**Crystals of three elements and their volume per atom and maximum atomic spin moment**

For 10 crystals of three elements I have computed the volume per atom and maximum atomic spin moment with PBEsol, using VASP 6.6.1. The results are collected in the table below.

```
crystal                    volume per atom (Å³)  max. spin moment of an atom (μB)
MnPt2Sn (Heusler)                        16.073                               3.8
LaNi4Au (P-6m2)                          15.161                               0.3
CrNiAs2 (P-3m1)                          14.336                               1.9
MnRhSi (Pnma)                            13.210                               3.2
Nd2ZnO4 (I4/mmm)                         13.192                               2.8
NiCu2Pt (F-43m)                          12.190                               0.3
Zn4CuO5 (I-4m2)                          11.724                               0.6
FeAsO4 (Cmcm)                            11.631                               3.8
LaCrO3 (cubic perovskite)                11.384                               2.6
MnMoN2 (P-6m2)                            9.042                               2.2
```

Between maximum atomic spin moment and volume per atom the table shows no evident connection. The 3 crystals that contain nickel have a mean maximum atomic spin moment of 0.8 μB, the others one of 2.7 μB.